Below are the band gaps of 8 crystals that contain lithium. We calculated them with revTPSS, using VASP 6.6.1. The geometries come from an earlier relaxation with r2SCAN. Bear in mind that the mean atomic mass is not a computed value. The formula fixes it.

```
crystal     structure  band gap (eV)  mean atomic mass (u)
LiTaSe3          R-3c            0.0                  85.0
Li4Ag2BiSb      P-4m2            0.0                  71.8
LiBiSe3          R-3c            0.0                  90.6
Na2Li4HgPb     P4/mmm            0.0                  60.2
Li2AgSb         F-43m            0.3                  60.9
LiBC         P6_3/mmc            0.9                   9.9
LiHf2AlO6        Pmm2            2.3                  48.7
LiCl        rock salt            6.7                  21.2
```

Here band gap and mean atomic mass mostly move in opposite directions. A larger band gap usually comes with a lower mean atomic mass. Li2AgSb and Na2Li4HgPb break the pattern. With 0.3 eV against 0.0 eV, Li2AgSb has the larger band gap. Its mean atomic mass of 60.9 u is higher than the 60.2 u of Na2Li4HgPb.